### Minimum direct gaps of crystals of three elements

We calculate the minimum direct gaps of 18 crystals of three elements with r2SCAN, using Quantum ESPRESSO 7.5, and collect the results below. The structures are relaxed with PBE+D3(BJ) first and then used as they are. We take the mean atomic mass from the formula. It is not a calculation result.

| crystal | structure | mean atomic mass (u) | minimum direct gap (eV) |
|---|---|---|---|
| AlBN2 | P3m1 | 16 | 2.151 |
| ScB7N8 | Amm2 | 15 | 2.032 |
| ZrBrN | Pmmn | 62 | 2.241 |
| Ir2Br5Cl | Amm2 | 102 | 1.459 |
| MgZrO3 | P4mm | 33 | 3.340 |
| SrHI | P4/nmm | 72 | 3.861 |
| NbS2Cl2 | C2/m | 46 | 1.620 |
| Rb5PH2 | P4/mmm | 58 | 0.523 |
| AlB7N8 | Amm2 | 13 | 3.415 |
| HfTiI8 | C2 | 124 | 1.313 |
| AgAuBr2 | P3m1 | 116 | 0.485 |
| W3MoS8 | P-6m2 | 75 | 1.669 |
| LiHO | R3m | 8 | 5.545 |
| AlB3N4 | C2/m | 14 | 2.929 |
| AlB5N6 | P-62m | 14 | 4.023 |
| ZrTiI8 | C2 | 115 | 1.339 |
| WMo3S8 | Imm2 | 61 | 1.667 |
| LiH2N | P4_2/ncm | 6 | 3.974 |

At 5.545 eV, the minimum direct gap of LiHO is the largest in the set. AgAuBr2 has the smallest, 0.485 eV. In general, where the mean atomic mass is higher, the minimum direct gap is smaller. One exception is SrHI compared with ScB7N8. Its mean atomic mass is higher (72 u against 15 u), while its minimum direct gap is larger (3.861 eV against 2.032 eV). The mean minimum direct gap is 3.476 eV over the 4 crystals that contain hydrogen and 2.120 eV over the others.